Crystals that contain lithium: elastic constant C33 and c-axis lattice thermal conductivity at 300 K

The table lists elastic constant C33 and c-axis lattice thermal conductivity at 300 K for 8 crystals that contain lithium, calculated with PBEsol in VASP.

```
crystal             C33 (GPa)  c-axis lattice thermal conductivity at 300 K (W/(m K))
Li2ZrN2 (P-3m1)           206                                                       8
Li2HfN2 (P-3m1)           205                                                       7
LiAlC2O6 (R-3)            121                                                       4
LiInS2 (R-3m)              80                                                       1
Li6SeS2 (I4/mmm)           80                                                       5
NaLi2LaSb2 (P-3m1)         70                                                       3
LiIO3 (P6_3)               59                                                       3
KLiZnTe2 (I-4m2)           39                                                       1
```

On the whole, c-axis lattice thermal conductivity at 300 K and elastic constant C33 rise together in this table: where the c-axis lattice thermal conductivity at 300 K is higher, the elastic constant C33 is mostly higher too. A departure from this pattern is seen for LiIO3 and LiInS2. Their c-axis lattice thermal conductivities at 300 K are 3 W/(m K) and 1 W/(m K), so LiIO3 has the higher c-axis lattice thermal conductivity at 300 K, but the elastic constants C33 are 59 GPa and 80 GPa, so the elastic constant C33 of LiIO3 is lower.